Crystals of space group Cmmm: calculated mean nearest-neighbour distances

Using MACE-MPA-0 as implemented in MACE, we computed the mean nearest-neighbour distances of 20 crystals of space group Cmmm. The table below summarizes these values. Unlike the other columns, the mean atomic mass comes from the formula rather than from the calculations.

| crystal | mean nearest-neighbour distance (Å) | mean atomic mass (u) |
|---|---|---|
| HfTi2Pb3O9 | 2.1132 | 69 |
| BaSr2Zr2SnO9 | 2.2499 | 51 |
| La4CuPtO8 | 2.2328 | 67 |
| HfTiSe4 | 2.5677 | 90 |
| CoMoSi4 | 2.5432 | 45 |
| CrCoCl2F2 | 2.1937 | 37 |
| YIn3N4 | 2.3614 | 61 |
| AlFe2B2 | 1.9790 | 32 |
| GaIn3Se4 | 2.9220 | 91 |
| Te2SO9 | 1.7933 | 36 |
| TaAsSe4 | 2.5734 | 95 |
| SrCu2O3 | 2.0338 | 44 |
| AgIr3 | 2.7293 | 171 |
| AgPt3 | 2.7814 | 173 |
| ZrHfSe4 | 2.6408 | 98 |
| Mn3Co2IrGe6 | 2.4708 | 76 |
| Fe4Co3Ni | 2.4701 | 57 |
| NbFeO4 | 2.0104 | 35 |
| TaSO | 2.1942 | 76 |
| TaNbAl6 | 2.6647 | 54 |

There is a broad tendency for the mean atomic mass to be higher in crystals whose mean nearest-neighbour distance is larger. Compare CoMoSi4 with HfTi2Pb3O9. The mean nearest-neighbour distance is larger for CoMoSi4 (2.5432 Å against 2.1132 Å), but the mean atomic mass of CoMoSi4 is lower (45 u against 69 u). The mean nearest-neighbour distance ranges from 1.7933 Å for Te2SO9 up to 2.9220 Å for GaIn3Se4.